All entries in the table below, the change in volume per atom and distance to the site's neighbours of 10 point defects in crystals that contain palladium, are results of calculations with PBEsol performed in VASP.

```
crystal,crystal structure,defect,change in volume (%),mean distance to neighbours (Å)
CaPdPb,P-62m,11.1% Au,1.3,2.99
LaAl3Pd2,P6/mmm,11.1% In,1.9,2.79
AgAu2Pd,P2/m,25% Mg,-0.5,2.84
NiPd2PtSi4,P4mm,"12.5% Sb, −2.4% biaxial strain in the (001) plane",3.1,2.64
Pd,fcc,6.25% Ag,0.8,2.76
Li2MgMnPd4,R-3m,6.25% In,1.8,2.84
PdIrGe,P4/nmm,"Zn-doped, cell of 24 atoms",0.6,2.42
Cs2PdCl4,P4/mmm,"In-doped, cell of 28 atoms",2.1,2.63
Zr2TiPdSi4,Pm,6.25% Ge,0.5,2.82
Ti5NiPd2Si8,Pm,20% Ta,0.7,2.62
```

In this set, no crystal exceeds CaPdPb with 11.1% Au in distance to the site's neighbours (2.99 Å), and none falls below Zn-doped PdIrGe (2.42 Å). Knowing the distance to the site's neighbours of a crystal here tells us little about its change in volume per atom, since the two do not appear to be related in any clear way. With a distance to the site's neighbours of 2.64 Å for NiPd2PtSi4 with 12.5% Sb and 2.62 Å for Ti5NiPd2Si8 with 20% Ta, the two crystals are close in this respect, but their change in volume per atom values of 3.1 % and 0.7 % are clearly apart.